For this comparison I took 9 crystals of space group Imm2 and calculated their formation energy and band gap with r2SCAN, using GPAW. The mean atomic mass in the table follows from the formula alone, not from any calculation.

| crystal | formation energy (eV/atom) | band gap (eV) | mean atomic mass (u) |
|---|---|---|---|
| BaSr3S6 | -1.88 | 1.54 | 59.3 |
| Hf3Nb2C2N3 | -1.35 | 0.00 | 78.7 |
| SrSi6N8 | -1.24 | 3.73 | 24.5 |
| TiMoN2 | -1.19 | 0.00 | 43.0 |
| Hf3Si3As8 | -0.27 | 0.00 | 87.1 |
| W2MoN3 | -0.26 | 0.00 | 84.3 |
| In8Sb6AsP | -0.26 | 0.00 | 109.7 |
| Hg3Te2Se | -0.24 | 0.00 | 156.0 |
| GeSb2Te2S2 | -0.07 | 0.00 | 90.8 |

The formation energies range from -1.88 eV/atom for BaSr3S6 up to -0.07 eV/atom for GeSb2Te2S2. Crystals with a higher mean atomic mass mostly turn out to have a higher formation energy as well. The rule does not hold for BaSr3S6 compared with SrSi6N8. Its mean atomic mass is higher (59.3 u versus 24.5 u), but its formation energy is lower (-1.88 eV/atom versus -1.24 eV/atom).